7 crystals that contain bismuth were calculated with rSCAN in VASP 6.6.1. The table gives their net spin moment per atom and density of states near the Fermi level. Before the calculations, each structure was relaxed using r2SCAN.

```
crystal           net moment per atom (μB)  DOS within 0.2 eV of the Fermi level (states/eV per atom)
AlRuBi2O6 (R-3m)                     0.100                                                       0.29
AlRuBi2O6 (R-3)                      0.100                                                       0.42
RbV2BiO6 (I-42m)                     0.200                                                       0.32
NiBiO3 (R3m)                         0.200                                                       0.13
KRu2BiO6 (Imm2)                      0.400                                                       0.29
FeRuBi2O6 (R-3m)                     0.600                                                       0.29
MnBi (NiAs type)                     1.974                                                       0.36
```

Knowing the net spin moment per atom of an entry says little about its density of states near the Fermi level in this table. Of all entries, AlRuBi2O6 (R-3) reaches the highest density of states near the Fermi level (0.42 states/eV per atom), while NiBiO3 has the lowest (0.13 states/eV per atom).